## Crystals of three elements: elastic constant C12, Debye temperature, maximum zone-centre phonon frequency without LO shift and Young's modulus

This section looks at 12 crystals of three elements. For each of them, the elastic constant C12, Debye temperature, maximum zone-centre phonon frequency without LO shift and Young's modulus were calculated with PET-OMat-S, using UPET.

```
crystal          C12 (GPa)  elastic Debye temperature (K)  max. phonon at Γ, no LO shift (cm⁻¹)  Young's modulus (GPa)
W3Mo2N5 (P-6m2)     210.06                            484                                 529.6                    348
HfCrN2 (P-6)        204.66                            488                                 695.8                    272
HfNbN2 (P-6)        176.68                            541                                 661.2                    364
HfCrC2 (P4/mmm)     174.83                            565                                 705.1                    348
Co5CuPt2 (P3m1)     140.50                            375                                 282.9                    222
HfSn5N8 (I-4)        88.33                            323                                 756.2                    104
In3NiCu (P3m1)       60.87                            246                                 200.1                     83
Y2GaN3 (I4/mmm)      43.88                            561                                 694.1                    238
Li2CuPb (F-43m)      37.77                            240                                 337.6                     62
MgCd7Se8 (P3m1)      37.53                            191                                 281.6                     42
GaIn2As3 (P3m1)      33.41                            250                                 232.8                     70
SnPb2S3 (P-3m1)      30.70                            224                                 222.6                     68
```

HfCrC2 has the highest Debye temperature in the table (565 K), while the lowest Debye temperature belongs to MgCd7Se8 (191 K). Crystals with a higher Young's modulus mostly have a higher Debye temperature as well, although this is a tendency and not a strict rule. W3Mo2N5 and Y2GaN3 go against this tendency. W3Mo2N5 has the higher Young's modulus of the two (348 GPa against 238 GPa), but its Debye temperature (484 K) is lower than that of Y2GaN3 (561 K).